The table below lists the Debye temperature and band gap of 6 crystals that contain sulfur. All values were calculated with HSEsol in the unnamed plane-wave code.

```json
[
  {"crystal": "Ga2Cu2Se3S (C2)", "elastic Debye temperature (K)": 306.7, "band gap (eV)": 1.59},
  {"crystal": "GaCuSeS (Cc)", "elastic Debye temperature (K)": 326.6, "band gap (eV)": 1.78},
  {"crystal": "ZnGa2CdCu2S6 (P1)", "elastic Debye temperature (K)": 334.8, "band gap (eV)": 1.69},
  {"crystal": "LiAl2AgS4 (I-4)", "elastic Debye temperature (K)": 341.3, "band gap (eV)": 3.90},
  {"crystal": "Ga2Cu2SeS3 (C2)", "elastic Debye temperature (K)": 348.8, "band gap (eV)": 1.99},
  {"crystal": "ZnGaCuS3 (Cm)", "elastic Debye temperature (K)": 366.0, "band gap (eV)": 1.82}
]
```

Looking at the Debye temperature column, the largest value is 366.0 K for ZnGaCuS3 and the smallest is 306.7 K for Ga2Cu2Se3S. The Debye temperature and the band gap tend to go together in this table: a higher Debye temperature usually comes with a larger band gap. The trend does not hold for ZnGaCuS3 and LiAl2AgS4. The Debye temperature is 366.0 K for ZnGaCuS3 and 341.3 K for LiAl2AgS4, while the band gap is 1.82 eV and 3.90 eV respectively, so the band gap of ZnGaCuS3 is smaller. If we separate out the 3 crystals that contain selenium, their mean Debye temperature comes to 327.4 K, against 347.4 K for the rest.